**Values of electron affinity, band gap and ionisation energy for films that contain magnesium**

Calculations with r2SCAN+D3(BJ), performed in VASP 6.6.1, provide the electron affinity, band gap and ionisation energy of the 6 films that contain magnesium shown below. Structural relaxation preceded the calculations and was carried out with r2SCAN.

```
crystal,crystal structure,film,electron affinity (eV),band gap (eV),ionisation energy (eV)
MgGeN2(11-20),R3m,6.4 Å,3.895,1.34,5.2
Mg3HgSe2S2(11-20),P3m1,8.3 Å,3.830,2.45,6.3
MgHgSe2(11-20),R3m,4.3 Å,3.810,2.32,6.1
Mg2Si(110),antifluorite,11.2 Å,3.477,0.61,4.1
MgS(10-10),P6_3mc,3.5 Å,3.313,1.58,4.9
MgF2(001),rutile,7.5 Å,1.267,6.90,8.2
```

A higher ionisation energy tends to go with a larger band gap, although the relation is not strict. Against this tendency, the band gap of MgGeN2(11-20) is smaller than that of MgS(10-10), 1.34 eV as opposed to 1.58 eV, even though MgGeN2(11-20) has the higher ionisation energy of the two (5.2 eV as opposed to 4.9 eV). Of the crystals listed, MgF2(001) has the highest ionisation energy, at 8.2 eV, and Mg2Si(110) has the lowest, at 4.1 eV.